**Calculated surface energy and mean nearest-neighbour distance of films with (100) faces that contain phosphorus**

The values in the table are the surface energy and mean nearest-neighbour distance of 15 films with (100) faces that contain phosphorus, each calculated with PET-OMAD-S in UPET 0.3.1.

```
crystal          crystal structure   film  surface energy (J/m²)  mean nearest-neighbour distance (Å)
In2PBr(100)                 Pmn2_1  6.2 Å                   0.35                                 2.69
In3Sb2P(100)                 I-4m2  9.1 Å                   0.45                                 2.68
Ga2In3As4P(100)               Imm2  4.2 Å                   0.50                                 2.48
In5Sb2P3(100)                I-4m2  8.7 Å                   0.52                                 2.59
In3AsP2(100)                 I-4m2  4.2 Å                   0.54                                 2.51
Al3Sb2P(100)                 I-4m2  8.5 Å                   0.65                                 2.50
In5P3N2(100)                  Imm2  7.8 Å                   0.71                                 2.28
SnP(100)                      I4mm  9.7 Å                   0.73                                 2.61
BaGaCuP2(100)                I-4m2  5.9 Å                   0.83                                 2.48
Al3B2P5(100)                  Imm2  3.6 Å                   0.85                                 2.05
InB2P3(100)                   Imm2  6.8 Å                   1.00                                 2.04
Al2BP3(100)                  I-4m2  7.2 Å                   1.01                                 2.15
Al2GaP2N(100)                 Imm2  5.4 Å                   1.13                                 2.12
MoP2(100)                     C2/m  3.7 Å                   1.62                                 2.41
NbAsP(100)                    C2/m  7.9 Å                   2.20                                 2.43
```

Broadly, the crystals with the larger mean nearest-neighbour distances were those with the lower surface energies. Not every pair followed this tendency. NbAsP(100) had the larger mean nearest-neighbour distance (2.43 Å against 2.05 Å for Al3B2P5(100)), yet its surface energy was higher: 2.20 J/m² against 0.85 J/m².